VASP calculations at the HSE06 level gave the band gap, ionisation energy and electron affinity of 9 films that contain cadmium shown in the table. The crystal structures had been relaxed with PBEsol before these calculations.

| crystal | crystal structure | film | band gap (eV) | ionisation energy (eV) | electron affinity (eV) |
|---|---|---|---|---|---|
| CdPb3S4(11-20) | R-3m | 8.2 Å | 2.202 | 5.27 | 3.066 |
| Cd2AsCl(11-20) | P3m1 | 4.4 Å | 2.550 | 5.96 | 3.405 |
| ZnCdHgTe3(010) | Imm2 | 9.0 Å | 1.910 | 5.52 | 3.612 |
| CdAs(010) | – | 8 Å, As at the surface | 1.269 | 4.93 | 3.656 |
| ZnCd2SeS2(100) | Imm2 | 8.1 Å | 2.825 | 6.56 | 3.731 |
| ZnCd3Se3S(010) | Cm | 10.4 Å | 2.552 | 6.37 | 3.819 |
| CdSe(10-10) | wurtzite | 11.2 Å | 2.067 | 6.22 | 4.149 |
| CdHg2Se3(11-20) | P3m1 | 6.5 Å | 1.715 | 5.89 | 4.180 |
| CdS(110) | rock salt | 13.3 Å | 0.699 | 5.49 | 4.793 |

The band gap ranges from 0.699 eV for CdS(110) to 2.825 eV for ZnCd2SeS2(100). A larger band gap usually goes together with a higher ionisation energy in this table. CdPb3S4(11-20) has a larger band gap than CdHg2Se3(11-20) (2.202 eV against 1.715 eV), but its ionisation energy is lower (5.27 eV against 5.89 eV).